## Effective electron mass, band gap and lattice parameter a of crystals of space group Fm-3m that contain oxygen

The table lists effective electron mass, band gap and lattice parameter a for 9 crystals of space group Fm-3m that contain oxygen, all calculated with PBE in GPAW.

| crystal | electron mass (mₑ) | band gap (eV) | a (Å) |
|---|---|---|---|
| TaTlPb2O6 | 0.28 | 2.08 | 8.4098 |
| BaCaZr2O6 | 0.51 | 3.23 | 8.3563 |
| ScPb2BiO6 | 0.44 | 1.89 | 8.3453 |
| ScTaPb2O6 | 0.28 | 2.57 | 8.1952 |
| Sr2ScTaO6 | 0.57 | 3.16 | 8.1612 |
| ZrTiPb2O6 | 0.77 | 2.37 | 8.1383 |
| Sr2ZrTiO6 | 0.62 | 2.43 | 8.1021 |
| Sr2HfTiO6 | 0.65 | 2.51 | 8.0944 |
| BaSrTi2O6 | 0.60 | 1.79 | 7.9755 |

TaTlPb2O6 has the largest lattice parameter a, at 8.4098 Å. BaSrTi2O6 has the smallest, at 7.9755 Å. In crystals whose effective electron mass is larger, the lattice parameter a is mostly smaller. Against the trend, ZrTiPb2O6 has a lattice parameter a of 8.1383 Å, larger than the 7.9755 Å of BaSrTi2O6, even though its effective electron mass of 0.77 mₑ is larger than the 0.60 mₑ of BaSrTi2O6. Averaged over the 4 crystals that contain titanium, the lattice parameter a is 8.0776 Å. The remaining crystals average 8.2936 Å. As a rule, PBE underestimates band gaps relative to measurement.